# Computed defect formation energy, maximum shift of a host atom and outward shift of the neighbours for point defects in crystals that contain nitrogen

Here I report calculated defect formation energy, maximum shift of a host atom and outward shift of the neighbours for 13 point defects in crystals that contain nitrogen. All values come from PET-OMat-S calculations carried out in UPET 0.3.1.

```
crystal,crystal structure,defect,defect formation energy (eV),max. shift of a host atom (Å),mean outward shift of neighbours (Å)
Hf2TiCN2,P3m1,"Hf vacancy (next to 3 C and 3 N), cell of 23 atoms",4.51,0.1,0.08
Ga3AlN4,P3m1,"N vacancy (site 2 of 4), +3% biaxial strain in the (0001) plane, cell of 31 atoms",2.89,0.0,-0.02
AlBN2,P3m1,"B-on-Al antisite, cell of 36 atoms",0.17,0.2,-0.19
Y2Sc3InN6,Cm,"Y-on-Sc antisite (site 3 of 3), cell of 24 atoms",0.31,0.1,0.06
Ti2CrN3,P-3m1,"N vacancy (next to 6 Ti), cell of 23 atoms",2.49,0.1,0.07
AlSnHN2,P-6m2,"Sn-on-Al antisite, cell of 30 atoms",2.57,0.2,0.15
Ga2B3N5,Cm,"Ga vacancy (site 2 of 2), cell of 29 atoms",4.69,0.2,0.01
TaNbN2,Pmma,"N vacancy (next to 4 Nb and 2 Ta), cell of 31 atoms",2.01,0.0,-0.02
Ga3In2N5,R3m,"N vacancy (site 5 of 5), cell of 29 atoms",2.59,0.1,0.03
ZrHf4N5,C2/m,"Hf vacancy (site 1 of 2), cell of 29 atoms",2.01,0.1,0.11
B2PN,P3m1,"N vacancy, cell of 35 atoms",2.64,1.8,-0.40
HfMoCN,P3m1,"Hf-on-Mo antisite, cell of 36 atoms",-0.39,0.1,0.07
Si2Ge3SnN8,Pm,"N vacancy (site 3 of 8), cell of 41 atoms",3.74,0.2,0.02
```

I find the highest defect formation energy for the Ga vacancy in Ga2B3N5 and the lowest for the Hf-on-Mo antisite in HfMoCN, at 4.69 eV and -0.39 eV respectively. Sorting the crystals by defect formation energy reveals no clear pattern in the maximum shift of a host atom. A nearly identical defect formation energy (2.59 eV for the N vacancy in Ga3In2N5, 2.64 eV for the N vacancy in B2PN) does not imply a similar maximum shift of a host atom: the values are 0.1 Å and 1.8 Å. The defects are treated as neutral, and each energy assumes that atoms are exchanged with the pure elements.